For 7 crystals of three elements, the table gives the volume per atom, density and elastic constant C13 that SevenNet-l3i5 calculations in SevenNet 0.13.0 yield.

```
crystal          volume per atom (Å³)  density (g/cm³)  C13 (GPa)
Cd2HgF6 (P-3m1)                  14.2             6.99      81.89
HfWN2 (P-6)                      11.7            13.83     203.97
Mn2CoO3 (P-3m1)                  10.9             5.50     101.61
ScAlO3 (R3)                      10.6             3.74      65.13
TiNbN2 (P-6)                     11.3             6.19     121.89
ZrHfN2 (P-6m2)                   12.0            10.32     162.76
Co6NiPt (P-6m2)                  11.5            10.96      94.93
```

The smallest volume per atom belongs to ScAlO3 (10.6 Å³), the largest volume per atom to Cd2HgF6 (14.2 Å³). As a rule, the density is higher where the volume per atom is larger. The tendency does not hold for Cd2HgF6 and HfWN2. Although Cd2HgF6 has a larger volume per atom (14.2 Å³ against 11.7 Å³), its density is lower than that of HfWN2 (6.99 g/cm³ against 13.83 g/cm³). Density equals the mean atomic mass divided by the volume per atom. With the mass in u and the volume in Å³, multiplying by 1.6605 gives the density in g/cm³.